### Heat capacity at 300 K, effective hole mass and c-axis lattice thermal conductivity at 300 K of crystals of three elements, computed values

For 6 crystals of three elements, the heat capacity at 300 K, effective hole mass and c-axis lattice thermal conductivity at 300 K given here were obtained from PBEsol calculations carried out with VASP. Unlike the other columns, the mean atomic mass is derived from the formula rather than calculated.

```
crystal           isobaric heat capacity at 300 K (J/(K·mol of atoms))  hole mass (mₑ)  mean atomic mass (u)  c-axis lattice thermal conductivity at 300 K (W/(m K))
GaAlSb2 (R3m)                                                     23.4             0.1                  85.1                                                   33.86
BaMg2Bi2 (P-3m1)                                                  24.5             0.1                 120.8                                                    5.08
Ga2CdSe4 (I-4)                                                    23.8             0.3                  81.1                                                    5.12
Al4AsP3 (P3m1)                                                    21.1             0.4                  34.5                                                   26.27
NaInS2 (R-3m)                                                     23.9             0.7                  50.5                                                    1.72
TiSiC2 (P-4m2)                                                    16.3             1.2                  25.0                                                   48.59
```

At one end of the range stands BaMg2Bi2, whose heat capacity at 300 K of 24.5 J/(K·mol of atoms) is the highest in the table, and at the other end TiSiC2, with 16.3 J/(K·mol of atoms). The heat capacity at 300 K and the c-axis lattice thermal conductivity at 300 K tend to move in opposite directions: where the heat capacity at 300 K is higher, the c-axis lattice thermal conductivity at 300 K is mostly lower. This is not without exceptions. GaAlSb2, whose heat capacity at 300 K of 23.4 J/(K·mol of atoms) is higher than that of Al4AsP3 (21.1 J/(K·mol of atoms)), has a c-axis lattice thermal conductivity at 300 K of 33.86 W/(m K), which is higher than the 26.27 W/(m K) of Al4AsP3.